Volume per atom and density of crystals that contain tungsten

Calculated values of the volume per atom and density are reported for 8 crystals that contain tungsten. The unnamed code was used throughout, with PBE as the method. Unlike the other columns, the mean atomic mass is determined by the composition alone and was not calculated.

```
crystal,mean atomic mass (u),volume per atom (Å³),density (g/cm³)
CsW2 (rutile),166.86,52.5,5.28
AgW2 (R-3m),158.52,17.8,14.77
W4Si (P4/mmm),152.69,19.8,12.81
Hf3WSi2 (I4/mmm),129.25,25.2,8.53
W2N (P-3m1),127.23,12.4,17.10
WMo4 (I4/m),113.53,15.9,11.89
AuW2N3 (Immm),101.11,14.3,11.74
WSi4B (P4/mmm),51.16,15.8,5.39
```

In most cases, the volume per atom is larger where the mean atomic mass is higher. This tendency does not hold for AgW2 and Hf3WSi2. Although AgW2 has the higher mean atomic mass of the two (158.52 u against 129.25 u), its volume per atom, 17.8 Å³, is smaller than that of Hf3WSi2, 25.2 Å³. As is common for PBE, the calculated volumes tend to be slightly too large and the densities slightly too low.